A look at crystals of space group Imma through their mean nearest-neighbour distance and density

For 9 crystals of space group Imma, we calculated the mean nearest-neighbour distance and density with PET-OMat-S, using UPET. The results are collected in the table that follows. The mean atomic mass in the table is not a result of the calculations. It follows directly from the chemical formula.

| crystal | mean atomic mass (u) | mean nearest-neighbour distance (Å) | density (g/cm³) |
|---|---|---|---|
| ZrFePd | 84.5 | 2.6900 | 8.630 |
| ZnInPt | 125.1 | 2.7398 | 11.643 |
| NaBiSe2 | 97.5 | 2.9671 | 6.002 |
| GeSnO2 | 55.8 | 2.1314 | 5.486 |
| MnMoN | 55.0 | 1.9829 | 8.274 |
| SrAg2 | 101.1 | 3.0082 | 6.362 |
| LiCo2O4 | 27.0 | 1.8803 | 4.743 |
| CaLi2 | 18.0 | 3.0693 | 1.075 |
| MgV2O4 | 27.2 | 1.9832 | 4.043 |

- The density and the mean atomic mass are broadly linked, in that crystals with a higher density mostly show a higher mean atomic mass.
- Compare ZrFePd and SrAg2: the density is higher for ZrFePd (8.630 g/cm³, against 6.362 g/cm³), while the mean atomic mass is lower (84.5 u, against 101.1 u).
- Of the two, SrAg2 is the less dense even though its atoms are heavier. The explanation lies entirely in the space they occupy: 26.39 Å³ per atom in SrAg2, against 16.26 Å³ in ZrFePd.
- No crystal here exceeds ZnInPt in density, which reaches 11.643 g/cm³, and none falls below CaLi2, at 1.075 g/cm³.